Crystals of space group Pm: formation energy, mean nearest-neighbour distance and density

For 14 crystals of space group Pm we have calculated the formation energy, mean nearest-neighbour distance and density with PBEsol, and the runs were done in VASP. The results are tabulated below.

| crystal | formation energy (eV/atom) | mean nearest-neighbour distance (Å) | density (g/cm³) |
|---|---|---|---|
| Si2Ge11Sn3 | 0.06 | 2.467 | 5.1 |
| InAg | -0.01 | 2.890 | 9.2 |
| CuAg3Au2Sn2 | -0.06 | 2.833 | 12.0 |
| Cu5Au3Sn8 | -0.13 | 2.611 | 9.7 |
| Al6Sb5P | -0.15 | 2.568 | 4.0 |
| In2AgAu2Pd5 | -0.15 | 2.743 | 12.7 |
| Zn2Hg4Te3SeS2 | -0.25 | 2.546 | 7.2 |
| Co3PtSi2Sn2 | -0.29 | 2.337 | 9.3 |
| Ni4Si3Ge | -0.53 | 2.279 | 6.7 |
| Ni2PtIrSi3Ge | -0.61 | 2.342 | 10.2 |
| Al5Ga3In2N10 | -0.64 | 2.086 | 6.3 |
| Ti3NbSi4 | -0.81 | 2.473 | 4.9 |
| YInO3 | -2.58 | 2.183 | 6.5 |
| BaHf2PbO6 | -3.07 | 2.162 | 9.3 |

Mean nearest-neighbour distance runs from 2.086 Å for Al5Ga3In2N10 up to 2.890 Å for InAg. By and large, the formation energy rises with the mean nearest-neighbour distance. Crystals whose mean nearest-neighbour distance is larger tend to have a formation energy that is higher. In2AgAu2Pd5 goes against this: its mean nearest-neighbour distance is larger than that of Si2Ge11Sn3 (2.743 Å against 2.467 Å), yet its formation energy is lower (-0.15 eV/atom against 0.06 eV/atom).